Crystals of space group P-3m1 compared by band gap, density and volume per atom

Listed below are 8 crystals of space group P-3m1 together with their band gap, density and volume per atom, as calculated in SIESTA at the BLYP level. The column of mean atomic masses needs no calculation, since it comes straight from the formula.

| crystal | band gap (eV) | density (g/cm³) | volume per atom (Å³) | mean atomic mass (u) |
|---|---|---|---|---|
| GaInCu2O4 | 0.2 | 5.8 | 13.5 | 47 |
| W2MoO9 | 0.2 | 5.8 | 14.4 | 51 |
| AlInCu2O4 | 0.5 | 5.4 | 12.8 | 42 |
| Sc2AlN3 | 0.6 | 4.0 | 10.9 | 26 |
| Sc2InN3 | 1.1 | 5.5 | 12.5 | 41 |
| MgNb2Pb3O9 | 2.6 | 7.7 | 14.0 | 65 |
| Ba3MgNb2O9 | 2.6 | 5.8 | 14.6 | 51 |
| Mg2ZnO3 | 2.9 | 4.4 | 10.1 | 27 |

As a general trend, a crystal with a higher mean atomic mass tends to have a larger volume per atom too. Compare MgNb2Pb3O9 with Ba3MgNb2O9. The mean atomic mass is 65 u for MgNb2Pb3O9 and 51 u for Ba3MgNb2O9, so MgNb2Pb3O9 has the higher mean atomic mass, but its volume per atom is smaller: 14.0 Å³ against 14.6 Å³. The volume per atom ranges from 10.1 Å³ for Mg2ZnO3 up to 14.6 Å³ for Ba3MgNb2O9.